# Calculated formation energy, net spin moment per atom and volume per atom for crystals that contain lead

For 10 crystals that contain lead, the formation energy, net spin moment per atom and volume per atom were computed at the PBE level in VASP and are listed here.

```
crystal              formation energy (eV/atom)  net moment per atom (μB)  volume per atom (Å³)
FeCoCuPb (F-43m)                          0.406                     1.004                  14.8
Nb2Co3Pb (P6_3/mmc)                       0.175                     0.000                  14.9
Mg15V11InPb2 (Cm)                         0.321                     0.327                  19.3
LaRu3Pb2 (P6/mmm)                         0.238                     0.188                  21.5
Sc4Mn2Pb5 (Ibam)                         -0.147                     0.585                  23.2
Al2GaNi2Pb5 (Imm2)                        0.067                     0.000                  24.5
TaFePb2Se6 (Fm-3m)                       -0.182                     0.415                  25.3
Ba3Ni4Pb4 (I-43m)                        -0.185                     0.161                  25.8
Cr2TlAu3Pb10 (C2)                         0.137                     0.000                  27.5
Y4FePb12 (Im-3m)                         -0.138                     0.150                  28.8
```

Crystals with a higher formation energy mostly had a smaller volume per atom, though not in every case. The trend did not hold for Cr2TlAu3Pb10 and Sc4Mn2Pb5: Cr2TlAu3Pb10 had the higher formation energy (0.137 eV/atom, against -0.147 eV/atom for Sc4Mn2Pb5), but its volume per atom, 27.5 Å³, was larger than that of Sc4Mn2Pb5, 23.2 Å³. The highest formation energy in the table was found for FeCoCuPb, at 0.406 eV/atom. The lowest formation energy was that of Ba3Ni4Pb4, at -0.185 eV/atom.